Point defects in crystals that contain lithium: outward shift of the neighbours and maximum shift of a host atom

Listed here are 8 point defects in crystals that contain lithium with their outward shift of the neighbours and maximum shift of a host atom, calculated at the SevenNet-0 level using SevenNet 0.13.0.

| crystal | crystal structure | defect | mean outward shift of neighbours (Å) | max. shift of a host atom (Å) |
|---|---|---|---|---|
| Li4IN | R-3m | Li vacancy (6-fold site), cell of 23 atoms | -0.24 | 0.62 |
| LiAl2Ni | Heusler | Li vacancy, cell of 31 atoms | -0.12 | 0.12 |
| Li2NbBiO6 | R3 | Nb-on-Bi antisite, cell of 40 atoms | -0.10 | 0.17 |
| LiZnP | half-Heusler | Li-on-Zn antisite, cell of 24 atoms | 0.01 | 0.08 |
| LiTiFeO4 | Imm2 | O vacancy (site 3 of 4), cell of 27 atoms | 0.02 | 2.34 |
| LiCl | rock salt | Li vacancy, cell of 31 atoms | 0.08 | 0.08 |
| LiTaO3 | R3c | Li-on-Ta antisite, cell of 40 atoms | 0.08 | 0.27 |
| Li2VZnO4 | P-6m2 | V vacancy, cell of 31 atoms | 0.34 | 0.45 |

No clear trend links the maximum shifts of a host atom in the table to the outward shifts of the neighbours.